**A table of density, formation energy and mean nearest-neighbour distance for crystals of space group P3**

For 11 crystals of space group P3, the density, formation energy and mean nearest-neighbour distance were calculated with SevenNet-l3i5. The calculations were done in SevenNet. The table shows the results. The calculations did not produce the mean atomic mass. It was worked out from the formula.

\begin{tabular}{lrrrr}
\hline
crystal & density (g/cm³) & formation energy (eV/atom) & mean atomic mass (u) & mean nearest-neighbour distance (Å) \\
\hline
ZrSi3O8 & 2.208 & -2.859 & 25 & 1.654 \\
Zr2SiGeO8 & 2.297 & -2.680 & 34 & 1.739 \\
Mg4Ta2O9 & 5.846 & -2.569 & 40 & 1.951 \\
Si3SnO8 & 2.550 & -2.401 & 28 & 1.649 \\
ZrSiGe2O8 & 2.687 & -2.265 & 33 & 1.717 \\
Si2GeSnO8 & 2.796 & -2.103 & 31 & 1.690 \\
Si2GeCO8 & 2.638 & -1.976 & 22 & 1.530 \\
Ta2NbN3 & 11.802 & -1.163 & 83 & 2.097 \\
Ta3Nb3C2N & 11.282 & -0.664 & 96 & 2.181 \\
Zn6Te4SeS & 5.202 & -0.535 & 84 & 2.518 \\
Cd6Te4SeS & 5.353 & -0.505 & 108 & 2.718 \\
\hline
\end{tabular}

- Of all crystals in the table, Cd6Te4SeS has the largest mean nearest-neighbour distance, at 2.718 Å. Si2GeCO8 has the smallest mean nearest-neighbour distance, at 1.530 Å.
- The columns for mean nearest-neighbour distance and mean atomic mass show a trend. The mean atomic mass mostly increases as the mean nearest-neighbour distance increases.
- One exception can be seen when ZrSi3O8 is compared with Si3SnO8. ZrSi3O8 has the larger mean nearest-neighbour distance, 1.654 Å against 1.649 Å. But its mean atomic mass is lower, 25 u against 28 u.